### Table of bulk modulus, longitudinal speed of sound, formation energy and elastic constant C11: crystals of space group R3m

This table holds calculated bulk modulus, longitudinal speed of sound, formation energy and elastic constant C11 for 13 crystals of space group R3m. The calculations were done in CP2K at the LDA level.

\begin{tabular}{lrrrr}
\hline
crystal & bulk modulus (GPa) & longitudinal speed of sound (km/s) & formation energy (eV/atom) & C11 (GPa) \\
\hline
ScZnInO4 & 169.3 & 6.6 & -2.4531 & 267.46 \\
Al2PN & 115.3 & 8.3 & -0.8482 & 191.19 \\
Al2AsP & 81.2 & 6.7 & -0.5606 & 151.19 \\
Al4As3P & 77.7 & 6.3 & -0.5279 & 145.37 \\
CdPbSeS & 66.0 & 3.5 & -0.4731 & 92.57 \\
AlBP2 & 110.7 & 8.9 & -0.2532 & 205.24 \\
GaBP2 & 115.9 & 7.7 & -0.1838 & 218.87 \\
Hg2TeS & 52.9 & 3.0 & -0.1662 & 75.43 \\
AlIn3Sb3P & 53.2 & 4.1 & -0.1384 & 93.62 \\
BiPTe2S & 42.1 & 3.4 & -0.0755 & 100.09 \\
InBP2 & 90.5 & 5.8 & 0.1270 & 125.11 \\
Si6SnC & 103.4 & 7.4 & 0.2836 & 196.98 \\
Ge5Sn2C & 75.7 & 4.9 & 0.3441 & 143.90 \\
\hline
\end{tabular}

- The highest bulk modulus in the table belongs to ScZnInO4, at 169.3 GPa. The lowest belongs to BiPTe2S, at 42.1 GPa.
- In most cases, the crystals with a higher bulk modulus are also those with a higher elastic constant C11.
- The tendency does not hold for CdPbSeS and BiPTe2S. With 66.0 GPa against 42.1 GPa, CdPbSeS has the higher bulk modulus, but with 92.57 GPa against 100.09 GPa, its elastic constant C11 is lower.
- The series AlBP2 110.7 GPa, GaBP2 115.9 GPa, InBP2 90.5 GPa replaces one element by the next heavier member of its group each time. The bulk modulus goes up at some steps and down at others.
- Averaged over the 3 crystals that contain sulfur, the bulk modulus is 53.7 GPa. The remaining crystals give a mean of 99.3 GPa.